# Table of densities of states near the Fermi level for crystals that contain carbon

VASP 6.6.1 calculations with r2SCAN gave the densities of states near the Fermi level of the 10 crystals that contain carbon in the table. Before the property calculations, each structure was relaxed with PBE. The mean atomic mass follows directly from each formula and is not an output of the calculations.

```
crystal            DOS within 0.2 eV of the Fermi level (states/eV per atom)  mean atomic mass (u)
Nb2CO (P-6m2)                                                           0.10                 53.46
NbAlSiC (R3m)                                                           0.27                 40.00
NbSiC2 (P3m1)                                                           0.32                 36.25
Hf2Ti2CN3 (R-3m)                                                        0.33                 63.34
Ti4CN3 (Cmmm)                                                           0.36                 30.69
TiCrAlC (P-3m1)                                                         0.43                 34.71
Ti4MoCN4 (Imm2)                                                         0.45                 35.55
VWC (Pmn2_1)                                                            0.51                 82.26
Mn6AlGaC2 (Fm-3m)                                                       0.64                 45.04
TaNb4C5 (P-6m2)                                                         0.77                 61.26
```

TaNb4C5 has the highest density of states near the Fermi level in the table (0.77 states/eV per atom), and Nb2CO has the lowest density of states near the Fermi level (0.10 states/eV per atom). The table shows no clear relation between density of states near the Fermi level and mean atomic mass.